Here 16 point defects in crystals that contain cadmium are set side by side by their gap between filled and empty levels, change in volume per atom and distance to the site's neighbours. Every value was computed with HSE06 using the unnamed code.

| crystal | crystal structure | defect | gap between filled and empty levels (eV) | change in volume (%) | mean distance to neighbours (Å) |
|---|---|---|---|---|---|
| CdAg2SnSeS3 | Cm | Zn-doped, cell of 32 atoms | 0.0 | −0.3 | 2.4170 |
| ZnCdSi2P4 | I-4 | Au-doped, cell of 40 atoms | 0.3 | −0.8 | 2.4333 |
| CdSiP2 | I-42d | 10% Ga | 0.0 | −1.0 | 2.4368 |
| CdSe | wurtzite | 12.5% Zn | 1.6 | −2.7 | 2.5091 |
| CdS | wurtzite | Lu-doped, cell of 36 atoms | 0.0 | 1.7 | 2.5684 |
| Zn3Cd2Se4S | R3m | In-doped, cell of 40 atoms | 0.0 | 1.0 | 2.5943 |
| CdTe | wurtzite | Cu-doped, cell of 36 atoms | 0.0 | −1.8 | 2.6271 |
| Mg2CdSe3 | Cc | 16.7% As | 0.9 | 0.6 | 2.6454 |
| Ga4CdBi4S | Cm | Zn-doped, cell of 30 atoms | 0.0 | −0.3 | 2.7033 |
| Cd5S4O | I-4m2 | Te-doped, cell of 30 atoms | 1.5 | 2.2 | 2.7617 |
| Ga4CdSb4Se | R3m | Bi-doped, cell of 40 atoms | 0.0 | 1.2 | 2.7667 |
| ZnCd5Se2S4 | Cm | Br-doped, cell of 24 atoms | 0.0 | 3.7 | 2.8576 |
| Mg2CdHgTe4 | P3m1 | In-doped, cell of 32 atoms | 0.0 | 1.3 | 2.8968 |
| Cd2Sn2Sb3P | C2 | 12.5% Bi | 0.0 | 2.4 | 2.9769 |
| CdAg2GeTe2Se2 | C2 | Pb-doped, cell of 32 atoms | 0.0 | 2.5 | 3.0096 |
| CdCuAgSiTe4 | I-4 | 20% Pb | 0.0 | 3.7 | 3.0865 |

As a rule, crystals with a larger change in volume per atom here also have a larger distance to the site's neighbours, though the pattern is not without exceptions. Not every crystal follows suit. Although Lu-doped CdS exceeds Zn-doped Ga4CdBi4S in change in volume per atom, with 1.7 % against −0.3 %, its distance to the site's neighbours of 2.5684 Å is smaller than that of Zn-doped Ga4CdBi4S, which is 2.7033 Å.